### Overview of density and volume per atom in crystals of space group C2 that contain titanium

This table lists the density and volume per atom of 11 crystals of space group C2 that contain titanium, as calculated with PET-OMat-S in UPET. The mean atomic mass is not a calculated result but follows from the formula.

```
crystal	mean atomic mass (u)	density (g/cm³)	volume per atom (Å³)
ZrTiSi2Ge2	56.75	5.73	16.5
TiMoN2	42.96	7.22	9.9
ZrTi2TaSi6Ge2	56.81	6.12	15.4
ZrTiN2	41.78	6.32	11.0
ZrTi2NbSi6Ge2	49.47	5.32	15.5
HfTiO4	48.39	6.18	13.0
HfTiSi3Ge	63.87	6.75	15.7
Ti2AlSi2Ge	41.92	4.58	15.2
HfTi	113.18	9.41	20.0
ZrTi2VSi6Ge2	45.97	5.11	14.9
TiMoSi2Ge2	57.54	6.49	14.7
```

In most cases, the crystals whose mean atomic mass is higher also have a larger volume per atom. HfTiO4 and Ti2AlSi2Ge go against this tendency. The mean atomic mass of HfTiO4 is higher (48.39 u against 41.92 u), but its volume per atom is smaller (13.0 Å³ against 15.2 Å³). Similarly, the mean atomic mass of TiMoSi2Ge2 (57.54 u) is higher than that of ZrTi2NbSi6Ge2 (49.47 u), and yet the volume per atom of TiMoSi2Ge2, 14.7 Å³, is smaller than the 15.5 Å³ of ZrTi2NbSi6Ge2. Down the group, with all else equal, the volume per atom shows no steady trend: ZrTi2VSi6Ge2 14.9 Å³, ZrTi2NbSi6Ge2 15.5 Å³, ZrTi2TaSi6Ge2 15.4 Å³. Volume per atom ranges from 9.9 Å³ for TiMoN2 to 20.0 Å³ for HfTi.

As with all such calculations, the results say nothing about whether every crystal here can be made, and some are only on paper.